### Calculated elastic constant C12 and mean nearest-neighbour distance of crystals of four elements

For 7 crystals of four elements, elastic constant C12 and mean nearest-neighbour distance were computed with LAMMPS at the rigid-ion Morse level and are collected below. Whether each of these crystals can be synthesised is not settled by such calculations. Some of them exist only on paper.

| crystal | C12 (GPa) | mean nearest-neighbour distance (Å) |
|---|---|---|
| SrCaSn2O6 (Fm-3m) | 85.2 | 2.19 |
| Sr3TiSnO7 (I4mm) | 76.0 | 2.13 |
| MgZn2SiO5 (P4/nmm) | 70.7 | 1.79 |
| Ba2ZrTiO6 (Fm-3m) | 122.8 | 2.18 |
| Sr2TiSnO6 (Fm-3m) | 110.4 | 2.14 |
| Ca3ZrTi2O9 (P4/mmm) | 89.1 | 2.10 |
| TiZn4SiO8 (F-43m) | 136.8 | 1.81 |

Across these crystals, elastic constant C12 does not follow mean nearest-neighbour distance in any evident way. For Sr3TiSnO7 and Sr2TiSnO6, the mean nearest-neighbour distances almost coincide at 2.13 Å and 2.14 Å, while the elastic constants C12 are 76.0 GPa and 110.4 GPa.